Volume per atom and minimum optical phonon frequency of crystals of space group P-43m

For each of 10 crystals of space group P-43m, we calculated the volume per atom and minimum optical phonon frequency with r2SCAN, using the unnamed code.

| crystal | volume per atom (Å³) | min. optical phonon at Γ (cm⁻¹) |
|---|---|---|
| Mg3HgTe4 | 34.2 | 33.09 |
| Na3CuBr4 | 31.2 | 34.18 |
| Mg3CdTe4 | 34.1 | 46.18 |
| In7Au4Sn | 23.8 | 52.50 |
| Mg3ZnTe4 | 32.5 | 57.89 |
| NbCu3Se4 | 22.7 | 76.53 |
| InB3As4 | 17.1 | 85.24 |
| Zr4PdPt3Ge4 | 19.5 | 100.96 |
| Hf3SnO8 | 11.1 | 111.91 |
| ScIn3N4 | 15.3 | 118.17 |

At the two ends of the minimum optical phonon frequency range stand ScIn3N4, at the top with 118.17 cm⁻¹, and Mg3HgTe4, at the bottom with 33.09 cm⁻¹. In this set, a higher minimum optical phonon frequency generally comes with a smaller volume per atom, although the relation is not strict. Mg3CdTe4 goes against the trend when set beside Na3CuBr4. Its minimum optical phonon frequency is higher, 46.18 cm⁻¹ against 34.18 cm⁻¹, while its volume per atom is larger, 34.1 Å³ against 31.2 Å³. Replacing one element by the member below it in the same group lowers the minimum optical phonon frequency at every step: Mg3ZnTe4 57.89 cm⁻¹, Mg3CdTe4 46.18 cm⁻¹, Mg3HgTe4 33.09 cm⁻¹.